# Computed gap between filled and empty levels and maximum atomic spin moment for point defects in crystals that contain tin

Listed below are the gap between filled and empty levels and maximum atomic spin moment of 6 point defects in crystals that contain tin, as calculated in VASP with rSCAN. The calculations were performed on crystal structures that had first been relaxed with PBE.

```
crystal     crystal structure                                                                defect  gap between filled and empty levels (eV)  max. spin moment of an atom (μB)
Si3SnC4                  P3m1  Sc-doped, +1.5% biaxial strain in the (0001) plane, cell of 32 atoms                                       0.0                             0.120
Sn3N4                   Fd-3m                            Sn vacancy (6-fold site), cell of 27 atoms                                       0.0                             0.503
HfSi2SnO8                Cmm2                                            Cl-doped, cell of 24 atoms                                       0.0                             0.391
CaSnF6                    R-3                                            Sb-doped, cell of 32 atoms                                       0.4                             0.334
Al2SnPbO6                  R3                                                               8.33% P                                       0.6                             0.318
Al2Ga2SnO8               C2/m                                                               6.25% P                                       1.3                             0.378
```

Averaged over the 3 crystals that contain oxygen, the gap between filled and empty levels is 0.6 eV. For the others, the mean is 0.1 eV. The gap between filled and empty levels does not appear to follow the maximum atomic spin moment in any consistent way across this set of crystals.